Listed below are 11 point defects in crystals that contain oxygen with their change in volume per atom and distance to the site's neighbours. All values were calculated with PET-OMAD-S, using UPET.

| crystal | crystal structure | defect | change in volume (%) | mean distance to neighbours (Å) |
|---|---|---|---|---|
| ZrO2 | rutile | Hf-doped, cell of 24 atoms | −0.33 | 2.081 |
| BaSrNb2O6 | P4/mmm | 8.33% N | 0.16 | 1.978 |
| Hf2CO | R-3m | 14.3% N | −0.19 | 2.294 |
| SiGeO4 | Cmmm | B-doped, cell of 24 atoms | 0.14 | 1.947 |
| CoPtO2 | R-3m | Li-doped, cell of 28 atoms | −0.74 | 1.939 |
| Sr2TiPbO6 | P4mm | Ta-doped, cell of 40 atoms | 0.00 | 1.836 |
| Sr2TiRuO6 | P4/mmm | Ba-doped, cell of 40 atoms | 0.78 | 2.797 |
| Sc9Al3O2 | P-3m1 | Zn-doped, cell of 28 atoms | −0.39 | 3.074 |
| ScGaCu2O4 | P-3m1 | Si-doped, cell of 32 atoms | −1.52 | 1.851 |
| Hg6Si2O7 | C2/m | 16.7% Cd | −1.54 | 2.129 |
| BaHf2SnO6 | Pmm2 | 16.7% F | 0.61 | 2.162 |

In this set, the change in volume per atom does not follow the distance to the site's neighbours in any clear way.